## Calculated electron affinity, minimum direct gap and ionisation energy of films that contain sulfur

Calculated values of electron affinity, minimum direct gap and ionisation energy are given below for 15 films that contain sulfur. All were obtained with r2SCAN in VASP 6.6.1. Prior to these calculations, the structures had been relaxed with PBEsol.

```
crystal	crystal structure	film	electron affinity (eV)	minimum direct gap (eV)	ionisation energy (eV)
MgZnSeS(11-20)	R3m	4.0 Å	3.1	3.2	6.34
Pb3Te2S(100)	I4/mmm	4.5 Å	3.5	1.4	4.89
Bi4Te3S3(010)	Cm	4.2 Å	3.4	1.7	5.01
Na2S(001)	Pnma	16.6 Å	1.6	2.5	4.08
ZnPbS2(010)	Cm	3.7 Å	2.8	2.9	5.73
BaCSNCl(010)	P2_1/m	4.6 Å	2.1	4.6	6.71
SrCa4S5(11-20)	R-3m	8.1 Å	1.9	2.9	4.61
MgCd3Te2S2(11-20)	R3m	8.7 Å	3.8	2.0	5.85
Pb2SeS(110)	P4/mmm	9.0 Å	3.5	0.9	4.42
NaBiS2(11-20)	R-3m	8.0 Å	2.8	2.3	4.92
Cd5TeSe2S2(100)	Imm2	8.6 Å	4.0	2.0	5.99
GeSn2Te2S(11-20)	P3m1	4.2 Å	3.7	1.3	4.93
PbS(110)	rock salt	14.6 Å	4.0	0.2	4.25
Zn4TeS3(11-20)	P3m1	7.8 Å	3.2	2.5	5.75
Mg3TeSeS(100)	Imm2	6.4 Å	3.0	2.7	5.66
```

The minimum direct gap and the electron affinity tend to move in opposite directions, a larger minimum direct gap usually being accompanied by a smaller electron affinity. An exception is seen for MgZnSeS(11-20) and Na2S(001): MgZnSeS(11-20) has the larger minimum direct gap of the two (3.2 eV against 2.5 eV), yet its electron affinity is larger (3.1 eV against 1.6 eV). For Cd5TeSe2S2(100), a larger minimum direct gap is obtained than for Pb2SeS(110) (2.0 eV against 0.9 eV). Even so, the electron affinity of Cd5TeSe2S2(100) (4.0 eV) is larger than that of Pb2SeS(110) (3.5 eV), so this pair runs counter to the tendency as well.